The table below lists the density of states near the Fermi level and maximum atomic spin moment of 13 point defects in crystals that contain cobalt, and every value in it was calculated with PBE in GPAW 26.7.0.

| crystal | crystal structure | defect | DOS within 0.4 eV of the Fermi level (states/eV per atom) | max. spin moment of an atom (μB) |
|---|---|---|---|---|
| MnCo2Ge | Heusler | 25% Ni | 0.53 | 3.131 |
| FeCo | CsCl type | 12.5% Ru | 0.73 | 2.833 |
| Fe3Co2Ni | P4/mmm | Pd-doped, cell of 24 atoms | 0.88 | 2.749 |
| CoNiO2 | R-3m | Sb-doped, cell of 28 atoms | 0.61 | 2.304 |
| Fe5Co | P-3m1 | 20% Cu, −0.8% biaxial strain in the (0001) plane | 1.20 | 2.215 |
| FeCoMo4B4 | P4/m | 12.5% Ga | 0.65 | 1.937 |
| Co3Ni4Pt | P4/mmm | 25% Cu | 1.22 | 1.799 |
| AlCo3Pt2 | P2/m | 25% Zn | 1.13 | 1.517 |
| LuYCo4 | F-43m | Y vacancy, cell of 23 atoms | 1.22 | 1.514 |
| Al6Co3AgRu2 | P-3m1 | 5.56% Cd | 0.51 | 0.551 |
| BeCo | CsCl type | Ga-doped, cell of 32 atoms | 0.88 | 0.492 |
| TaCo2 | cubic Laves | Nb-doped, cell of 24 atoms | 1.46 | 0.399 |
| AlCo | CsCl type | O interstitial, cell of 33 atoms | 0.46 | 0.001 |

Reading down the column, we find that the maximum atomic spin moment is largest for MnCo2Ge with 25% Ni, at 3.131 μB, and smallest for the O interstitial in AlCo, at 0.001 μB. The density of states near the Fermi level and the maximum atomic spin moment do not seem to follow each other in any clear way for the crystals listed.